Computed effective electron mass, band gap and effective hole mass for crystals of space group C2

The table below lists the effective electron mass, band gap and effective hole mass of 7 crystals of space group C2, as calculated with PBE+D3 in SIESTA 5.4.2. It remains outside the scope of such calculations to show whether all these crystals can be made, and some are known only on paper.

\begin{tabular}{lrrr}
\hline
crystal & electron mass (mₑ) & band gap (eV) & hole mass (mₑ) \\
\hline
Ga3In2N5 & 0.1 & 0.6 & 0.19 \\
ZnBeGe2As2P2 & 0.2 & 0.7 & 0.18 \\
Mg2CdHg3Te6 & 0.1 & 0.7 & 0.17 \\
Mg2Cd3HgTe6 & 0.1 & 1.1 & 0.23 \\
Ga3In2P5 & 0.1 & 1.2 & 0.17 \\
CsRb3Ga4S8 & 0.3 & 3.0 & 1.73 \\
Cs3RbGa4S8 & 0.3 & 3.1 & 2.07 \\
\hline
\end{tabular}

On the whole, effective electron mass and effective hole mass move in the same direction across the table, although individual crystals depart from this. ZnBeGe2As2P2 and Mg2Cd3HgTe6 form an exception: the larger effective electron mass belongs to ZnBeGe2As2P2 (0.2 mₑ, compared with 0.1 mₑ), whereas its effective hole mass (0.18 mₑ) is smaller than that of Mg2Cd3HgTe6 (0.23 mₑ). A distinction can be drawn between the 4 crystals that contain gallium, with a mean effective hole mass of 1.04 mₑ, and the rest, with 0.19 mₑ.